## Data set: minimum optical phonon frequency and bulk modulus of crystals of three elements

This data set lists the minimum optical phonon frequency and bulk modulus of 7 crystals of three elements. All values were calculated with AM05 in Quantum ESPRESSO 7.5.

| crystal | structure | min. optical phonon at Γ (cm⁻¹) | bulk modulus (GPa) |
|---|---|---|---|
| CaLiP | P-62m | 148.1 | 51.5 |
| BaGeO3 | Amm2 | 93.0 | 66.9 |
| TiCO4 | F-43m | -78.7 | 138.2 |
| LuYO3 | P3m1 | 119.5 | 153.5 |
| VFeBi | half-Heusler | 194.1 | 157.2 |
| ZrCoAs | half-Heusler | 225.3 | 168.8 |
| VFeP | half-Heusler | 309.1 | 237.4 |

There is a broad tendency for a higher minimum optical phonon frequency to go with a higher bulk modulus. One counter-example is CaLiP, whose minimum optical phonon frequency of 148.1 cm⁻¹ is higher than the -78.7 cm⁻¹ of TiCO4. Even so, its bulk modulus is lower, at 51.5 GPa compared with 138.2 GPa. Splitting the table, the 3 crystals that contain oxygen average 44.6 cm⁻¹ in minimum optical phonon frequency, and the remainder 219.2 cm⁻¹. The values of minimum optical phonon frequency span from -78.7 cm⁻¹ (TiCO4) up to 309.1 cm⁻¹ (VFeP). Please read any negative phonon frequency in the table as an imaginary one. It shows that the structure is not stable in this form.